### Results for crystals with the Heusler structure: lattice parameter a and elastic constant C44

For this table we calculated the lattice parameter a and elastic constant C44 of 17 crystals with the Heusler structure, using MACE-MPA-0 as implemented in MACE.

| crystal | a (Å) | C44 (GPa) |
|---|---|---|
| CrBe2Co | 5.3283 | 137.0 |
| FeNi2Si | 5.6786 | 91.2 |
| VMn2Si | 5.6838 | 109.9 |
| AlCo2W | 5.8522 | 108.5 |
| V2FeW | 5.9840 | 81.1 |
| TiZn2Ni | 6.0011 | 101.2 |
| MnNi2Sb | 6.0896 | 63.4 |
| AlCu2Ag | 6.0909 | 60.6 |
| MgInNi2 | 6.1926 | 75.5 |
| LiPd2Sn | 6.3483 | 59.2 |
| NbWMo2 | 6.4021 | 90.7 |
| Ga2AuPd | 6.4085 | 1.3 |
| TiHgPt2 | 6.5099 | 22.9 |
| Li2AgSb | 6.5532 | 38.3 |
| LiMg2Hg | 6.7761 | 39.0 |
| Li2MgPb | 6.8614 | 31.9 |
| Ca2LiGa | 7.4799 | 26.4 |

The highest elastic constant C44 in this set belongs to CrBe2Co (137.0 GPa). The lowest belongs to Ga2AuPd (1.3 GPa). Looking at lattice parameter a and elastic constant C44 side by side, most crystals with a larger lattice parameter a show a lower elastic constant C44. One exception is NbWMo2. Its lattice parameter a is larger than that of MnNi2Sb (6.4021 Å against 6.0896 Å), yet its elastic constant C44 is higher (90.7 GPa against 63.4 GPa). If you split the table, the 5 crystals that contain lithium come to a mean elastic constant C44 of 39.0 GPa, compared with 78.6 GPa for the rest. For NbWMo2 and Ga2AuPd the lattice parameter a is almost the same (6.4021 Å versus 6.4085 Å), yet the elastic constant C44 of NbWMo2 is 90.7 GPa and that of Ga2AuPd is 1.3 GPa.